Computed formation energy and volume per atom for crystals of space group Amm2

We calculate formation energy and volume per atom for 10 crystals of space group Amm2 with PBEsol, running ABINIT 10.8.3, and list the results below. Some of these crystals exist only on paper, and calculations like these do not show which of them can be made.

```
crystal       formation energy (eV/atom)  volume per atom (Å³)
MgTa2O6                            -2.73                 17.04
RbNaTa2O6                          -2.69                 12.59
AlGa3AsP3                          -0.42                 20.86
Rb2CuAuO4                          -0.92                 20.51
CsNaTa2O6                          -2.61                 13.02
Sr2ZrPbO6                          -2.49                 14.74
KNbO3                              -2.61                 12.84
Sn2Pb6Te5Se3                       -0.40                 30.95
KNaTa2O6                           -2.73                 12.39
Al2Ga2AsP3                         -0.46                 20.94
```

We see a general tendency for a higher formation energy to go with a larger volume per atom. KNbO3 and MgTa2O6 do not fit the tendency. With the higher formation energy (-2.61 eV/atom against -2.73 eV/atom), KNbO3 still has the smaller volume per atom (12.84 Å³ against 17.04 Å³).